The table below lists 17 crystals that contain aluminium with their mean nearest-neighbour distance and band gap, all calculated with r2SCAN in VASP.

```
crystal    structure  mean nearest-neighbour distance (Å)  band gap (eV)
AlTlF4        P4/mmm                               1.9805          4.749
AlP         P4_2/mnm                               2.3522          2.161
NaAlSeS          R3m                               2.3336          1.460
ScAlN2        P4/nmm                               2.0072          0.639
AlIn4As5        Imm2                               2.5667          0.483
Al5W2N7        P-6m2                               2.0858          0.000
VAl3          I4/mmm                               2.6460          0.000
TiAl3Pt         P3m1                               2.5778          0.000
Zr4Al3        P6/mmm                               2.7931          0.000
Al4InSb4N        R3m                               2.4699          0.000
TiAl6W          C2/m                               2.6805          0.000
AlPt2Mo         Pmm2                               2.6905          0.000
TiTaAl2         Pmmm                               2.8179          0.000
Al4CoNi2        R-3m                               2.4228          0.000
AlMo            Cmmm                               2.6934          0.000
MgAlRh2      Heusler                               2.6157          0.000
ThAl2         P6/mmm                               2.7897          0.000
```

The largest mean nearest-neighbour distance in the table belongs to TiTaAl2 (2.8179 Å). The smallest mean nearest-neighbour distance belongs to AlTlF4 (1.9805 Å). There is a general tendency for the band gap to be smaller in crystals whose mean nearest-neighbour distance is larger. An exception appears with AlIn4As5 and Al5W2N7. The band gap of AlIn4As5 is larger (0.483 eV, against 0.000 eV for Al5W2N7), even though AlIn4As5 has the larger mean nearest-neighbour distance (2.5667 Å, against 2.0858 Å). Although AlTlF4 and ScAlN2 share nearly the same mean nearest-neighbour distance, 1.9805 Å and 2.0072 Å, they differ clearly in band gap, which is 4.749 eV for AlTlF4 and 0.639 eV for ScAlN2.